## Crystals that contain arsenic and their calculated elastic constant C33 and longitudinal speed of sound

For 18 crystals that contain arsenic, I computed the elastic constant C33 and longitudinal speed of sound with UPET at the PET-OMat-S level, and the results are collected in the following table. The mean atomic mass in the table is not a result of the calculations but follows from the chemical formula.

```
crystal         structure  C33 (GPa)  mean atomic mass (u)  longitudinal speed of sound (km/s)
B4SbAs2P            P-42m        240                  43.2                                 7.3
AlGa2AsN2            P3m1        247                  44.9                                 6.0
Ga5AsP4               R3m        153                  54.7                                 5.6
MgAl4As4Se            R3m        122                  51.1                                 5.5
Al2GaAs2N            P3m1        173                  47.9                                 5.4
AlGa4As5              R3m        126                  68.0                                 4.9
Mg6Sb3As             R-3m         84                  58.6                                 4.4
AlIn2As3             P3m1        105                  80.2                                 4.4
GaIn2As3             P3m1        101                  87.4                                 4.1
In5As4P               R3m         99                  90.5                                 4.1
GaIn6SbAs6            R3m         94                  95.0                                 3.9
LaPd2As2           P4/mmm        144                 100.3                                 3.9
CdSiAs2               R3m         97                  72.6                                 3.9
LaMnBiAs           I4/mmm         83                 119.4                                 3.8
Ga2In2Sb3As           R3m         85                 101.2                                 3.7
Ga4In4Bi3SbAs4        R3m         85                 111.7                                 3.5
NiAgAsI               R3m        105                  92.1                                 3.3
K4CdAs2              R-3m         32                  59.8                                 3.1
```

The elastic constant C33 is highest for AlGa2AsN2 and lowest for K4CdAs2, with values of 247 GPa and 32 GPa. As a tendency, the elastic constant C33 and the longitudinal speed of sound rise together: the crystals whose elastic constant C33 is higher are mostly those whose longitudinal speed of sound is higher.

Compared with Mg6Sb3As, NiAgAsI has a higher elastic constant C33, 105 GPa against 84 GPa. Its longitudinal speed of sound, however, is lower: 3.3 km/s for NiAgAsI and 4.4 km/s for Mg6Sb3As. The 3 crystals that contain phosphorus have a mean elastic constant C33 of 164 GPa, and the others one of 112 GPa.

Whether each of these crystals can actually be made is not shown by such calculations. Some are known only on paper.